Using VASP 6.6.1 with LAK, we calculated the maximum atomic spin moment and maximum gap near the Fermi level of 12 point defects in crystals that contain nitrogen. The table summarises these values. We take the crystal structures as relaxed earlier with PBEsol.

| crystal | crystal structure | defect | max. spin moment of an atom (μB) | max. gap near the Fermi level (eV) |
|---|---|---|---|---|
| Al5InN6 | P2/m | Al vacancy (site 3 of 3), cell of 23 atoms | 0.411 | 3.4 |
| Al2PN | P3m1 | P vacancy, −2% biaxial strain in the (0001) plane, cell of 35 atoms | 0.137 | 0.4 |
| Si5GeN8 | I-4 | N interstitial, cell of 29 atoms | 0.380 | 2.0 |
| BN | Cmc2_1 | B interstitial, +1.6% biaxial strain in the (11-20) plane, cell of 33 atoms | 0.419 | 1.7 |
| AlB5N6 | R3 | O-doped, cell of 48 atoms | 0.374 | 3.3 |
| Y3ScAl4In4N12 | P3m1 | C-doped, cell of 24 atoms | 0.262 | 1.7 |
| SiGeN2O | P2_1 | 16.7% B | 0.331 | 4.1 |
| Si3Ge3N8 | C2 | O-doped, cell of 28 atoms | 0.376 | 1.3 |
| Hf3N4 | Fd-3m | Al-doped, cell of 28 atoms | 0.080 | 1.7 |
| AlGaInN3 | Imm2 | Cd-doped, cell of 30 atoms | 0.199 | 1.7 |
| Ge3Sn3N8 | R3 | C-doped, cell of 28 atoms | 0.432 | 1.5 |
| GaIn3N4 | P3m1 | In vacancy (site 1 of 3), cell of 31 atoms | 0.564 | 0.5 |

We find no clear connection between the maximum gap near the Fermi level and the maximum atomic spin moment in these crystals. The largest maximum gap near the Fermi level in the table belongs to SiGeN2O with 16.7% B (4.1 eV). The smallest maximum gap near the Fermi level belongs to the P vacancy in Al2PN (0.4 eV).